# Calculated densities of states near the Fermi level of crystals that contain tellurium

We consider here 15 crystals that contain tellurium, whose densities of states near the Fermi level were computed with PBEsol in Quantum ESPRESSO and are listed in the table that follows. The column giving the mean atomic mass is derived from the formula, not from the calculations.

```
crystal      structure  mean atomic mass (u)  DOS within 0.2 eV of the Fermi level (states/eV per atom)
CdPbTeSe          Amm2                 131.5                                                       0.12
Cd5TeS4           R-3m                  81.8                                                       0.14
GaInTe3           C2/m                 113.5                                                       0.20
YAg2Te2F          Cmmm                  96.5                                                       0.23
P2TeO2          I4/mmm                  44.3                                                       0.23
GaInTeSe          P3m1                  97.8                                                       0.31
Pt3Te4            R-3m                 156.5                                                       0.32
Hg4SnTe4Se         R3m                 151.0                                                       0.40
Li2AuAsTe4       P-42m                  99.5                                                       0.40
Hg2TeSe           C2/m                 151.9                                                       0.42
Li2Ta2Te3O3         R3                  80.7                                                       0.44
SbTe         rock salt                 124.7                                                       0.65
Ni3Te2          P2_1/m                  86.3                                                       0.84
FeNiTe2          P-3m1                  92.4                                                       0.96
Sc4Te2Se          R-3m                  73.4                                                       0.99
```

The density of states near the Fermi level is highest for Sc4Te2Se, with 0.99 states/eV per atom, and lowest for CdPbTeSe, with 0.12 states/eV per atom. The mean atomic mass does not appear to follow the density of states near the Fermi level in any consistent way here.